## Results for films with (100) faces: ionisation energy and minimum direct gap

For 9 films with (100) faces, ionisation energy and minimum direct gap were calculated with PBEsol using GPAW 26.7.0. The results are given below.

```
crystal          crystal structure              film  ionisation energy (eV)  minimum direct gap (eV)
LiAgSe(100)                   P2_1             4.1 Å                   4.016                    1.708
GaInSe2(100)                Pmn2_1             9.9 Å                   5.530                    0.952
Ge5C(100)                    I-4m2   5.6 Å, H-capped                   3.952                    0.168
Si2Ge3Sn(100)                I-4m2   4.1 Å, H-capped                   4.674                    1.382
MgSiO3(100)                   Pnma             9.9 Å                   6.363                    3.622
Cs5Sr2Sb3(100)              I4/mmm            11.7 Å                   2.119                    0.366
GeSiC2(100)                  P-4m2   7.9 Å, H-capped                   4.755                    2.132
SiGe4(100)                    C2/m  11.5 Å, H-capped                   4.548                    1.059
Zn2GeSn2O8(100)               C2/m            15.6 Å                   7.312                    1.807
```

Where the ionisation energy is higher, the minimum direct gap is usually larger too. The tendency does not hold for GaInSe2(100) compared with LiAgSe(100). With ionisation energy values of 5.530 eV and 4.016 eV, their minimum direct gaps are 0.952 eV and 1.708 eV, so the minimum direct gap of GaInSe2(100) is smaller.